Below are 9 crystals of space group Amm2 with their density, net spin moment per atom and formation energy. The values come from PBE calculations run in the unnamed code. No calculation lies behind the mean atomic mass. It follows directly from the formula.

| crystal | density (g/cm³) | mean atomic mass (u) | net moment per atom (μB) | formation energy (eV/atom) |
|---|---|---|---|---|
| VWO5 | 5.856 | 45.0 | 0.1 | −2.1517 |
| ZrCo2WO8 | 5.120 | 43.4 | 0.7 | −1.6955 |
| Fe7NiB4 | 7.591 | 41.1 | 1.1 | −0.2967 |
| Co3PtSi2Ge2 | 9.191 | 71.7 | 0.2 | −0.2554 |
| Fe2CoPt | 11.896 | 91.4 | 1.9 | −0.0875 |
| Fe3CoNiPt | 10.830 | 80.0 | 1.8 | −0.0842 |
| Fe2CoNi | 8.343 | 57.3 | 1.9 | −0.0085 |
| Fe4CoNi | 8.131 | 56.8 | 2.2 | −0.0027 |
| Fe2CoPd | 9.038 | 69.3 | 1.9 | 0.0228 |

As a rule here, the formation energy is higher in crystals whose net spin moment per atom is larger. Not every crystal fits. ZrCo2WO8 has the larger net spin moment per atom (0.7 μB, against 0.2 μB for Co3PtSi2Ge2) but the lower formation energy (−1.6955 eV/atom, against −0.2554 eV/atom). Fe4CoNi has the largest net spin moment per atom in the table, 2.2 μB. The smallest net spin moment per atom belongs to VWO5, at 0.1 μB. Volumes calculated with PBE tend to be slightly larger than measured ones. Densities therefore come out slightly too low. These results say nothing about whether each crystal can actually be made. Some are known only from calculations.